**Calculated maximum atomic spin moment and density of states near the Fermi level for crystals of space group P-6m2**

In this section we compare 8 crystals of space group P-6m2. With PW91 in FLEUR, we calculate their maximum atomic spin moment and density of states near the Fermi level, which the table lists. The crystal structures come from an earlier relaxation with PBE. The column for mean atomic mass needs no calculation, since the formula alone determines it.

```
crystal  max. spin moment of an atom (μB)  DOS within 0.2 eV of the Fermi level (states/eV per atom)  mean atomic mass (u)
Cr2BiP                              2.772                                                        0.5                  86.0
Cr2AsP                              2.172                                                        0.6                  52.5
InCo4Ge                             1.334                                                        1.8                  70.5
AlCo4Ge                             1.041                                                        1.6                  55.9
Ni3Pd                               0.758                                                        2.1                  70.6
Ru4SiGe                             0.577                                                        1.3                  84.2
Fe3Pd                               2.764                                                        1.2                  68.5
Co3Pd                               1.834                                                        1.0                  70.8
```

The largest maximum atomic spin moment we find is that of Cr2BiP, 2.772 μB, and the smallest maximum atomic spin moment is that of Ru4SiGe, 0.577 μB. As a rule, the table shows a lower density of states near the Fermi level for crystals whose maximum atomic spin moment is larger. Compared with Ru4SiGe, InCo4Ge goes against the trend. It has a larger maximum atomic spin moment, 1.334 μB instead of 0.577 μB, and still its density of states near the Fermi level of 1.8 states/eV per atom is higher than the 1.3 states/eV per atom of Ru4SiGe. The mean maximum atomic spin moment is 0.984 μB for the 3 crystals that contain germanium, compared with 2.060 μB for the rest of the table. Cr2BiP and Fe3Pd have nearly the same maximum atomic spin moment (2.772 μB and 2.764 μB), but their densities of states near the Fermi level differ clearly (0.5 states/eV per atom and 1.2 states/eV per atom).